### Effective electron mass and band gap of crystals of 5 elements

The table lists effective electron mass and band gap for 10 crystals of 5 elements, calculated with LDA in SIESTA. The crystal structures had been relaxed with PBEsol before these calculations. The mean atomic mass column comes from the formula alone.

<table>
<tr><th>crystal</th><th>mean atomic mass (u)</th><th>electron mass (mₑ)</th><th>band gap (eV)</th></tr>
<tr><td>Ga6In6SbAs2P9 (Pm)</td><td>69</td><td>0.05</td><td>0.31</td></tr>
<tr><td>Y2Al4GaInN8 (C2/m)</td><td>36</td><td>0.21</td><td>0.72</td></tr>
<tr><td>BaSr2Sn4PbO12 (P4/mmm)</td><td>59</td><td>0.18</td><td>0.83</td></tr>
<tr><td>Ca3Li3SbAsP (P-6)</td><td>41</td><td>0.28</td><td>0.95</td></tr>
<tr><td>Mg3Zn3Cd4Hg2S12 (P31m)</td><td>63</td><td>0.14</td><td>1.33</td></tr>
<tr><td>ScAl2GaInN5 (Cm)</td><td>35</td><td>0.32</td><td>2.26</td></tr>
<tr><td>YSc3Si6N8O6 (Cm)</td><td>25</td><td>1.08</td><td>2.39</td></tr>
<tr><td>ScAl4GaIn2O12 (P1)</td><td>32</td><td>0.34</td><td>3.05</td></tr>
<tr><td>Ba2Sr2ZrHf3O12 (P4mm)</td><td>63</td><td>0.46</td><td>3.36</td></tr>
<tr><td>NaLiAsPN4 (I-4)</td><td>24</td><td>0.56</td><td>3.89</td></tr>
</table>

Where the effective electron mass is larger, the band gap is mostly larger as well. The trend does not hold for Y2Al4GaInN8 and Mg3Zn3Cd4Hg2S12. Y2Al4GaInN8 has the larger effective electron mass, 0.21 mₑ against 0.14 mₑ, but its band gap is smaller, 0.72 eV against 1.33 eV. Another exception: YSc3Si6N8O6 exceeds Ba2Sr2ZrHf3O12 in effective electron mass (1.08 mₑ against 0.46 mₑ), while its band gap of 2.39 eV is smaller than the 3.36 eV of Ba2Sr2ZrHf3O12. Band gaps calculated with LDA are usually smaller than measured ones.